The table lists the change in volume per atom, gap between filled and empty levels and distance to the site's neighbours of 10 nickel-doped crystals, which we calculate with r2SCAN in the unnamed code.

| crystal | crystal structure | defect | change in volume (%) | gap between filled and empty levels (eV) | mean distance to neighbours (Å) |
|---|---|---|---|---|---|
| AlN | wurtzite | Ni-doped, cell of 72 atoms | 0.2 | 1.54 | 1.9411 |
| GaN | zinc blende | Ni-doped, cell of 32 atoms | -0.2 | 1.17 | 1.9428 |
| BaCu2O2 | I4_1/amd | Ni-doped, cell of 30 atoms | -0.1 | 1.00 | 1.8145 |
| PbTe | rock salt | Ni-doped, cell of 32 atoms | -0.5 | 0.49 | 3.1686 |
| PbS | rock salt | Ni-doped, cell of 32 atoms | -0.6 | 0.43 | 2.9282 |
| Mg2ZnCd3O6 | Cm | Ni-doped, cell of 24 atoms | -3.1 | 0.18 | 1.9631 |
| Ge | P6_3/mmc | Ni-doped, cell of 48 atoms | -0.8 | 0.00 | 2.2807 |
| LiTaO3 | R3c | Ni-doped, cell of 40 atoms | -2.2 | 0.00 | 1.9007 |
| La3Au3Bi4 | I-43d | Ni-doped, cell of 40 atoms | -0.9 | 0.00 | 2.9232 |
| BaSi2 | Pnma | Ni-doped, cell of 24 atoms | -1.3 | 0.00 | 2.3764 |

Sorting the rows by gap between filled and empty levels shows that the change in volume per atom mostly grows along with it, so a larger gap between filled and empty levels tends to mean a larger change in volume per atom. Ni-doped Mg2ZnCd3O6 and Ni-doped Ge go against this tendency: Ni-doped Mg2ZnCd3O6 has the larger gap between filled and empty levels (0.18 eV against 0.00 eV), yet its change in volume per atom is smaller, -3.1 % against -0.8 %.